These 21 point defects in crystals that contain sulfur are listed with their defect formation energy and maximum gap near the Fermi level, which we calculated with LDA in GPAW 26.7.0.

| crystal | crystal structure | defect | defect formation energy (eV) | max. gap near the Fermi level (eV) |
|---|---|---|---|---|
| Mg2Zn3CdS6 | P3m1 | Mg-on-Zn antisite (site 1 of 3), cell of 36 atoms | −1.31 | 1.758 |
| SiGeSe2S2 | C2 | S-on-Se antisite, cell of 30 atoms | −0.42 | 1.465 |
| ZnIn2S4 | – | In-on-Zn antisite, sheet, cell of 28 atoms | −0.37 | 0.478 |
| W2MoS6 | – | Mo-on-W antisite (site 1 of 2), sheet, cell of 27 atoms | −0.18 | 1.861 |
| Ge2TeS | Cm | Ge vacancy (site 1 of 2), cell of 35 atoms | 0.76 | 0.566 |
| GeSnSeS3 | C2/m | S vacancy (next to 2 Ge and 1 Sn), cell of 23 atoms | 1.14 | 0.277 |
| Ge2SeS | R3m | Ge-on-Se antisite, cell of 28 atoms | 1.74 | 0.245 |
| ZrSnS4 | Imma | S-on-Sn antisite, cell of 24 atoms | 2.03 | 0.304 |
| Hg2SeS | P-4m2 | Se vacancy, cell of 31 atoms | 2.12 | 0.470 |
| TiSnS4 | I-4 | Sn vacancy, cell of 29 atoms | 2.12 | 0.663 |
| ZnS | P6_3mc | Zn vacancy (site 2 of 3), cell of 35 atoms | 2.29 | 1.920 |
| Pt3Se5S | – | Pt-on-Se antisite (site 3 of 5), sheet, cell of 27 atoms | 2.29 | 1.267 |
| ZnGa2Se2S2 | Cmm2 | Se vacancy, cell of 27 atoms | 2.43 | 1.176 |
| SiGe3Se4S4 | P1 | Ge vacancy (site 1 of 3), cell of 35 atoms | 2.59 | 0.893 |
| Zn4SeS3 | P3m1 | Zn vacancy (site 1 of 4), cell of 31 atoms | 3.81 | 1.861 |
| Mg4Se3S | R3m | Se vacancy (site 2 of 3), cell of 31 atoms | 3.97 | 1.420 |
| MoS2 | – | Mo vacancy, sheet, cell of 35 atoms | 4.56 | 0.625 |
| Li2S | antifluorite | S vacancy, cell of 47 atoms | 4.89 | 1.837 |
| HfSeS | – | Hf vacancy (next to 1 S and 5 Se), sheet, cell of 26 atoms | 6.00 | 1.019 |
| WS2 | – | W vacancy, sheet, cell of 35 atoms | 7.26 | 0.941 |
| Lu2CdS4 | spinel | Lu vacancy, cell of 27 atoms | 9.36 | 0.964 |

There is no clear pattern between maximum gap near the Fermi level and defect formation energy across these crystals. The mean maximum gap near the Fermi level is 0.415 eV for the 3 crystals that contain tin and 1.154 eV for all the others. These are neutral defects. The energies assume that atoms are exchanged with the pure elements.